Calculated density, maximum zone-centre phonon frequency without LO shift and mean nearest-neighbour distance of crystals of space group R3m that contain arsenic

I calculated density, maximum zone-centre phonon frequency without LO shift and mean nearest-neighbour distance for 13 crystals of space group R3m that contain arsenic with GFN1-xTB, using tblite 0.8.0. The results are collected in the table below. Unlike the other values, the mean atomic mass follows from the formula alone.

| crystal | density (g/cm³) | max. phonon at Γ, no LO shift (cm⁻¹) | mean nearest-neighbour distance (Å) | mean atomic mass (u) |
|---|---|---|---|---|
| Al3In4As4P3 | 4.53 | 421 | 2.466 | 66.63 |
| Al5SbAs3P | 3.83 | 409 | 2.407 | 51.24 |
| Ga5SbAs3P | 4.89 | 297 | 2.491 | 72.61 |
| In5As3P2 | 5.22 | 342 | 2.597 | 86.08 |
| Al3GaBiAs3 | 4.70 | 322 | 2.516 | 73.05 |
| In5SbAs3P | 5.46 | 320 | 2.634 | 95.16 |
| Ga7As3P4 | 4.30 | 336 | 2.450 | 59.77 |
| Ga4SbAsP4 | 4.21 | 340 | 2.451 | 59.95 |
| B5SbAsP3 | 4.37 | 783 | 2.005 | 34.37 |
| Al2InBAs4 | 4.83 | 598 | 2.294 | 59.91 |
| Ga2In5SbAs6 | 5.59 | 252 | 2.575 | 91.77 |
| Al7As5P2 | 3.44 | 429 | 2.397 | 44.67 |
| Al2In3As3P2 | 4.65 | 394 | 2.476 | 68.51 |

In most cases I see a higher density go along with a higher mean atomic mass. An exception is Al3In4As4P3: its mean atomic mass (66.63 u) is higher than that of Al2InBAs4 (59.91 u), yet its density (4.53 g/cm³) is lower than that of Al2InBAs4 (4.83 g/cm³).

The volume per atom of Al3In4As4P3 is 24.44 Å³, that of Al2InBAs4 is 20.61 Å³. Because density is mean atomic mass divided by this volume, the roomier packing of Al3In4As4P3 makes it the less dense crystal, even though its atoms are heavier. Likewise, Al5SbAs3P does not follow the tendency when compared with B5SbAsP3. With 51.24 u it has the higher mean atomic mass (against 34.37 u for B5SbAsP3), while its density is lower than that of B5SbAsP3, at 3.83 g/cm³ versus 4.37 g/cm³. Although the atoms of Al5SbAs3P are heavier than those of B5SbAsP3, Al5SbAs3P is the less dense of the two. This follows from the volume per atom, which is 22.21 Å³ for Al5SbAs3P and 13.06 Å³ for B5SbAsP3. Since density is mean atomic mass over that volume, the extra room outweighs the extra mass. The highest density in the table belongs to Ga2In5SbAs6 (5.59 g/cm³), the lowest to Al7As5P2 (3.44 g/cm³). I separated the 6 crystals that contain indium from the rest. Their mean density is 5.05 g/cm³, that of the rest 4.25 g/cm³. For the series Al5SbAs3P 3.83 g/cm³, Ga5SbAs3P 4.89 g/cm³, In5SbAs3P 5.46 g/cm³, in which one element moves down its group, I find that the density increases steadily.